# Calculated mean nearest-neighbour distance and density of crystals of space group P3m1 that contain carbon

The table below lists the mean nearest-neighbour distance and density of 9 crystals of space group P3m1 that contain carbon, calculated with PBE in VASP 6.6.1.

| crystal | mean nearest-neighbour distance (Å) | density (g/cm³) |
|---|---|---|
| NbW2Mo3C6 | 2.1997 | 10.66 |
| PtSnPbC | 2.3813 | 10.16 |
| Nb3WMo2C3 | 2.1526 | 9.55 |
| TiTaNb2C2 | 2.1771 | 8.77 |
| SiPbC2 | 2.0252 | 7.46 |
| SiGeSn2C4 | 2.0048 | 5.80 |
| GeSnCO | 2.1449 | 5.69 |
| Hf2Si6Ge3C5 | 2.0577 | 5.69 |
| Si7PbC8 | 1.9088 | 4.56 |

The density and the mean nearest-neighbour distance broadly follow each other in this table: where one is higher, the other is mostly larger. Against the tendency, the mean nearest-neighbour distance of SiPbC2 is smaller than that of GeSnCO (2.0252 Å against 2.1449 Å), even though SiPbC2 has the higher density (7.46 g/cm³ against 5.69 g/cm³). NbW2Mo3C6 has the highest density in the table, 10.66 g/cm³, and Si7PbC8 the lowest, 4.56 g/cm³. The 3 crystals that contain niobium have a mean density of 9.66 g/cm³, the others one of 6.56 g/cm³.